## Bulk modulus, density, formation energy and volume per atom in crystals that contain palladium

The bulk modulus, density, formation energy and volume per atom shown here were calculated for 9 crystals that contain palladium with UPET at the PET-OMat-S level.

```json
[
  {"crystal": "Fe2CoNiPd2 (Amm2)", "bulk modulus (GPa)": 155.1, "density (g/cm³)": 9.6, "formation energy (eV/atom)": -0.03, "volume per atom (Å³)": 12.801},
  {"crystal": "Ni3PdIr4Si5Ge3 (Pm)", "bulk modulus (GPa)": 168.1, "density (g/cm³)": 10.2, "formation energy (eV/atom)": -0.49, "volume per atom (Å³)": 14.377},
  {"crystal": "Li3PdPt6 (Pm)", "bulk modulus (GPa)": 148.8, "density (g/cm³)": 14.7, "formation energy (eV/atom)": -0.40, "volume per atom (Å³)": 14.627},
  {"crystal": "CoPdRuSi6 (P3m1)", "bulk modulus (GPa)": 146.6, "density (g/cm³)": 5.5, "formation energy (eV/atom)": -0.32, "volume per atom (Å³)": 14.712},
  {"crystal": "Pd6Si2Ge (P-62m)", "bulk modulus (GPa)": 164.2, "density (g/cm³)": 9.6, "formation energy (eV/atom)": -0.62, "volume per atom (Å³)": 14.783},
  {"crystal": "Pd2Si (antifluorite)", "bulk modulus (GPa)": 156.8, "density (g/cm³)": 8.5, "formation energy (eV/atom)": -0.64, "volume per atom (Å³)": 15.646},
  {"crystal": "MnPd2Sn (Heusler)", "bulk modulus (GPa)": 121.0, "density (g/cm³)": 9.7, "formation energy (eV/atom)": -0.43, "volume per atom (Å³)": 16.555},
  {"crystal": "PdPtTe2 (P-3m1)", "bulk modulus (GPa)": 97.0, "density (g/cm³)": 10.4, "formation energy (eV/atom)": -0.31, "volume per atom (Å³)": 22.186},
  {"crystal": "Rb4PdPtC4 (P-3m1)", "bulk modulus (GPa)": 34.2, "density (g/cm³)": 4.2, "formation energy (eV/atom)": -0.08, "volume per atom (Å³)": 27.236}
]
```

No crystal in the table exceeds the bulk modulus of Ni3PdIr4Si5Ge3, 168.1 GPa, and none falls below that of Rb4PdPtC4, 34.2 GPa. In general, the bulk modulus decreases as the volume per atom increases, though not in every case. Pd6Si2Ge and Fe2CoNiPd2 go against this. Pd6Si2Ge has the larger volume per atom (14.783 Å³ against 12.801 Å³), yet its bulk modulus, 164.2 GPa, is higher than that of Fe2CoNiPd2, 155.1 GPa. Some of these crystals exist only on paper. Calculations like these cannot tell whether each of them can be made.